**Computed volume per atom and density of crystals that contain carbon**

Calculated here with PBEsol in SIESTA: volume per atom and density of 12 crystals that contain carbon, one row per crystal.

```
crystal	structure	volume per atom (Å³)	density (g/cm³)
Ca6SiCO2	Fm-3m	19.22	2.7
Sc2C	I4_1/amd	16.83	3.4
Si4SnC3	Pm	13.60	4.1
Si4GeSnC2	Pm	16.47	4.1
SnGeSiC	P3m1	18.73	5.1
TaNb2V3C6	P-6	11.11	7.4
Nb2C	CdI2 type	13.83	7.9
LuC2	I4/mmm	12.23	9.0
TiWPC	P-6m2	12.28	9.3
YRh3C	Pm-3m	14.12	9.6
TaNbC2	C2/m	11.01	11.2
ZrHf6C7	R-3m	12.35	12.0
```

Set side by side, volume per atom and density mostly run against each other, a larger volume per atom going with a lower density. Compared with TaNb2V3C6, YRh3C has a larger volume per atom, 14.12 Å³ against 11.11 Å³, and nevertheless a higher density, 9.6 g/cm³ against 7.4 g/cm³. Why is YRh3C denser than TaNb2V3C6 despite the larger volume per atom? Its atoms are heavier on average (81.93 u versus 49.30 u), which outweighs the extra volume in the ratio that defines density. Also off the trend are ZrHf6C7 and LuC2. The volume per atom of ZrHf6C7 is larger (12.35 Å³ against 12.23 Å³), while its density is higher than that of LuC2 (12.0 g/cm³ against 9.0 g/cm³). For ZrHf6C7 the volume per atom is larger, yet the density is higher than for LuC2. Mean atomic mass settles it: 89.02 u for ZrHf6C7 against 66.33 u for LuC2, and density is mass over volume per atom.